Formation energy and elastic constant C12 of crystals with the cubic Laves structure

This memo covers 8 crystals with the cubic Laves structure. Their formation energy and elastic constant C12 come from PBEsol calculations run in the unnamed plane-wave code and are given in the table that follows.

```
crystal	formation energy (eV/atom)	C12 (GPa)
ZrZn2	-0.3141	78.9
BaAl2	-0.2610	24.9
V2Mo	0.0101	172.4
HfW2	-0.1577	177.5
NaCu2	0.1573	49.0
NbZn2	-0.1917	91.5
Co2Mo	-0.0047	188.1
ThIr2	-0.7963	183.8
```

Comparing the elastic constant C12 column with the formation energy column, we find no clear pattern between the two. The highest elastic constant C12 in the table belongs to Co2Mo, and the lowest elastic constant C12 belongs to BaAl2.